Crystals of space group P-43m that contain antimony and their formation energy, mean nearest-neighbour distance and minimum direct gap

Below are 12 crystals of space group P-43m that contain antimony with their formation energy, mean nearest-neighbour distance and minimum direct gap. The values come from calculations with PBEsol, run in VASP 6.6.1.

| crystal | formation energy (eV/atom) | mean nearest-neighbour distance (Å) | minimum direct gap (eV) |
|---|---|---|---|
| B4Sb3P | 0.2555 | 2.106 | 0.833 |
| Al4Sb3As | -0.1684 | 2.567 | 0.857 |
| AlGa3Sb4 | -0.1163 | 2.651 | 0.276 |
| Ga4SbP3 | -0.2749 | 2.411 | 0.335 |
| Zr4CoIr3Sb4 | -0.9236 | 2.664 | 1.293 |
| Y3ScNi4Sb4 | -0.9401 | 2.670 | 0.273 |
| Al4SbAs3 | -0.3272 | 2.499 | 0.629 |
| Al4SbP3 | -0.3998 | 2.424 | 0.434 |
| B4SbAs3 | 0.1222 | 2.107 | 1.061 |
| Ti4CoIr3Sb4 | -0.7755 | 2.572 | 0.885 |
| Al4Sb3P | -0.1808 | 2.518 | 0.871 |
| Hf4CoIr3Sb4 | -0.8753 | 2.648 | 1.207 |

The formation energy is highest for B4Sb3P (0.2555 eV/atom) and lowest for Y3ScNi4Sb4 (-0.9401 eV/atom). Crystals with a larger mean nearest-neighbour distance mostly have a lower formation energy. AlGa3Sb4 is an exception. Its mean nearest-neighbour distance is larger than that of Al4SbP3 (2.651 Å against 2.424 Å). But its formation energy is higher: -0.1163 eV/atom against -0.3998 eV/atom. Split the table into the 3 crystals that contain iridium and the rest. The mean formation energy is -0.8581 eV/atom for the first group and -0.2255 eV/atom for the second. For AlGa3Sb4, the mean nearest-neighbour distance is 2.651 Å and the formation energy is -0.1163 eV/atom. For Y3ScNi4Sb4, they are 2.670 Å and -0.9401 eV/atom. So the mean nearest-neighbour distance matches closely, but the formation energy clearly differs.